The following table holds calculated values. It gives the Fermi velocity and density of states near the Fermi level for 12 crystals of two elements. The calculations used MN15-L in VASP. The structures used here were not relaxed with the same method. Their relaxation had been done with r2SCAN. The column for mean atomic mass needs no calculation. It is taken from the chemical formula.

| crystal | mean Fermi velocity (×10⁵ m/s) | DOS within 0.2 eV of the Fermi level (states/eV per atom) | mean atomic mass (u) |
|---|---|---|---|
| CoCu3 (Cu3Au type) | 3.831 | 0.64 | 62.4 |
| CoPt3 (Cu3Au type) | 3.353 | 0.99 | 161.0 |
| ZrN (rock salt) | 10.734 | 0.32 | 52.6 |
| TiAu (P4/nmm) | 4.461 | 0.50 | 122.4 |
| TiPt (P4/nmm) | 3.342 | 1.02 | 121.5 |
| TiPd (P4/nmm) | 2.779 | 0.89 | 77.1 |
| Na3N (ReO3 type) | 1.301 | 0.68 | 20.7 |
| TiHg (P4/nmm) | 2.881 | 0.52 | 124.2 |
| Sn2C (antifluorite) | 6.996 | 0.30 | 83.1 |
| TiPd (Pmma) | 3.280 | 1.08 | 77.1 |
| NbN (NiAs type) | 4.697 | 0.19 | 53.5 |
| Hg2C (antifluorite) | 5.093 | 0.29 | 137.7 |

The Fermi velocity ranges from 1.301 ×10⁵ m/s for Na3N to 10.734 ×10⁵ m/s for ZrN. Crystals with a higher density of states near the Fermi level mostly have a lower Fermi velocity.

CoPt3 and TiHg go against this tendency. The density of states near the Fermi level of CoPt3 is higher, at 0.99 states/eV per atom against 0.52 states/eV per atom. Yet its Fermi velocity is higher, at 3.353 ×10⁵ m/s against 2.881 ×10⁵ m/s. Another counterexample involves ZrN and NbN. Of the two, ZrN has the higher density of states near the Fermi level: 0.32 states/eV per atom, while NbN has 0.19 states/eV per atom. Still, ZrN has a Fermi velocity of 10.734 ×10⁵ m/s, which is higher than the 4.697 ×10⁵ m/s of NbN.